**Results for crystals of space group Pm: net spin moment per atom, lattice parameter a and formation energy**

Each of the 15 crystals of space group Pm in the table was calculated with PBE+D3(BJ) in VASP, and the table gives the resulting net spin moment per atom, lattice parameter a and formation energy.

```
crystal,net moment per atom (μB),a (Å),formation energy (eV/atom)
VInP2Cl2,0.33,4.4327,-0.51
V2W2SeS7,0.12,5.4768,-0.92
VPtSe3S,0.16,5.5042,-0.52
VPtSe2S2,0.16,5.5256,-0.55
NbVS4,0.23,5.5882,-1.06
VMoTeS3,0.03,5.5972,-0.79
ScVAs3I3,0.28,5.6064,-0.49
ZrVSe2S2,0.18,5.7716,-1.10
TiVTe2Se2,0.21,6.0975,-0.70
ZrV3Te2Se6,0.27,6.1979,-0.72
ZrVTe2Se2,0.21,6.2492,-0.77
Ti2Br3Cl3,0.04,6.2618,-1.58
Zr3VSe6S2,0.09,6.2698,-1.20
HfVTe2Se2,0.22,6.2871,-0.75
Ti2I3Cl3,0.03,6.3426,-1.40
```

On the whole, net spin moment per atom and formation energy rise together in this table: where the net spin moment per atom is larger, the formation energy is mostly higher too. The comparison of NbVS4 with VPtSe3S runs against the tendency: the net spin moment per atom of NbVS4 is larger (0.23 μB against 0.16 μB), whereas its formation energy is lower (-1.06 eV/atom against -0.52 eV/atom). Likewise, ZrVSe2S2 has the larger net spin moment per atom when set against VMoTeS3, at 0.18 μB versus 0.03 μB, while its formation energy, at -1.10 eV/atom, is lower than the -0.79 eV/atom of VMoTeS3. The 3 crystals that contain titanium have a mean net spin moment per atom of 0.09 μB, compared with 0.19 μB for the others.